Computed outward shift of the neighbours, maximum shift of a host atom and defect formation energy of phosphorus vacancies

The following table summarizes calculated outward shift of the neighbours, maximum shift of a host atom and defect formation energy for 8 phosphorus vacancies. The calculations employed MACE-MPA-0 as implemented in MACE.

```json
[
  {"crystal": "Al2Ga2PN3", "crystal structure": "P3m1", "defect": "P vacancy, cell of 31 atoms", "mean outward shift of neighbours (Å)": -0.2, "max. shift of a host atom (Å)": 0.3, "defect formation energy (eV)": 0.185},
  {"crystal": "Ca3Ag3AsP2", "crystal structure": "P-6", "defect": "P vacancy (next to 6 Ag and 3 Ca), cell of 26 atoms", "mean outward shift of neighbours (Å)": -0.1, "max. shift of a host atom (Å)": 0.1, "defect formation energy (eV)": 1.644},
  {"crystal": "Ga3In2As2P3", "crystal structure": "Cm", "defect": "P vacancy (next to 1 Ga and 3 In), cell of 29 atoms", "mean outward shift of neighbours (Å)": -0.4, "max. shift of a host atom (Å)": 0.5, "defect formation energy (eV)": 1.871},
  {"crystal": "Ga5Sb2AsP2", "crystal structure": "Cm", "defect": "P vacancy (site 1 of 2), cell of 29 atoms", "mean outward shift of neighbours (Å)": -0.5, "max. shift of a host atom (Å)": 1.5, "defect formation energy (eV)": 2.479},
  {"crystal": "AlGa5As3P3", "crystal structure": "Cm", "defect": "P vacancy (site 2 of 3), cell of 35 atoms", "mean outward shift of neighbours (Å)": -0.4, "max. shift of a host atom (Å)": 0.8, "defect formation energy (eV)": 2.849},
  {"crystal": "AlGa2P3", "crystal structure": "P3m1", "defect": "P vacancy (next to 3 Al and 1 Ga), cell of 23 atoms", "mean outward shift of neighbours (Å)": -0.3, "max. shift of a host atom (Å)": 0.6, "defect formation energy (eV)": 3.107},
  {"crystal": "TaNbAsP", "crystal structure": "Imm2", "defect": "P vacancy, cell of 35 atoms", "mean outward shift of neighbours (Å)": 0.0, "max. shift of a host atom (Å)": 0.1, "defect formation energy (eV)": 3.841},
  {"crystal": "ZrP2H2O6", "crystal structure": "–", "defect": "P vacancy, sheet, cell of 32 atoms", "mean outward shift of neighbours (Å)": -0.4, "max. shift of a host atom (Å)": 1.6, "defect formation energy (eV)": 7.421}
]
```

Crystals with a larger maximum shift of a host atom tend to have a smaller outward shift of the neighbours. A counterexample is given by the P vacancy in AlGa2P3 and the P vacancy in Ga3In2As2P3. With a maximum shift of a host atom of 0.6 Å, the P vacancy in AlGa2P3 exceeds the P vacancy in Ga3In2As2P3 (0.5 Å) in this respect, but its outward shift of the neighbours, −0.3 Å, is larger than the −0.4 Å found for the P vacancy in Ga3In2As2P3. Only neutral defects are treated, and the energies are referenced to the pure elements as the source and sink of exchanged atoms.